Table of effective electron mass, formation energy, band gap and mean nearest-neighbour distance for crystals that contain lithium

Each of the 15 crystals that contain lithium below is given with its effective electron mass, formation energy, band gap and mean nearest-neighbour distance. These were calculated with PBEsol in Quantum ESPRESSO.

\begin{tabular}{lrrrr}
\hline
crystal & electron mass (mₑ) & formation energy (eV/atom) & band gap (eV) & mean nearest-neighbour distance (Å) \\
\hline
Na2LiCuS2 (P-6m2) & 0.1 & -0.91 & 0.6 & 2.5071 \\
LiAlSe2 (R3m) & 0.2 & -0.93 & 0.8 & 2.3583 \\
Li2CdSnS4 (Pmn2\_1) & 0.3 & -0.87 & 1.9 & 2.4104 \\
NaLi2P (Heusler) & 0.3 & -0.56 & 1.4 & 2.6868 \\
Rb3LiO2 (Pn-3m) & 0.4 & -0.91 & 1.1 & 2.7831 \\
KLiTaNbO6 (F-43m) & 0.4 & -2.61 & 1.9 & 2.1384 \\
Li2GaRhO4 (P-3m1) & 0.4 & -1.48 & 0.5 & 1.8301 \\
RbLiTa2O6 (Pmm2) & 0.5 & -2.69 & 2.1 & 2.0298 \\
NaLiSi4N6 (Cm) & 0.5 & -1.22 & 4.5 & 1.7981 \\
Li3BiO4 (I-42m) & 0.5 & -1.51 & 1.4 & 1.9696 \\
LiLaTi2O6 (P4/mmm) & 0.6 & -3.12 & 2.0 & 2.0701 \\
KLiS2 (P3m1) & 0.6 & -0.83 & 1.3 & 2.5481 \\
Li2AlRhO4 (P-3m1) & 0.9 & -1.81 & 1.2 & 1.8206 \\
BaSrLiReO6 (F-43m) & 0.9 & -2.44 & 1.9 & 2.0890 \\
NaLiTiCu2Se4 (P-42m) & 1.2 & -0.83 & 1.3 & 2.4605 \\
\hline
\end{tabular}

Most pairs of crystals follow one pattern. The one with the larger mean nearest-neighbour distance also has the higher formation energy. Not every pair fits. For KLiTaNbO6 the mean nearest-neighbour distance is 2.1384 Å, for NaLiSi4N6 it is 1.7981 Å, so KLiTaNbO6 has the larger mean nearest-neighbour distance. Its formation energy, -2.61 eV/atom, is still lower than that of NaLiSi4N6, -1.22 eV/atom. With PBEsol, calculated band gaps tend to be smaller than measured values.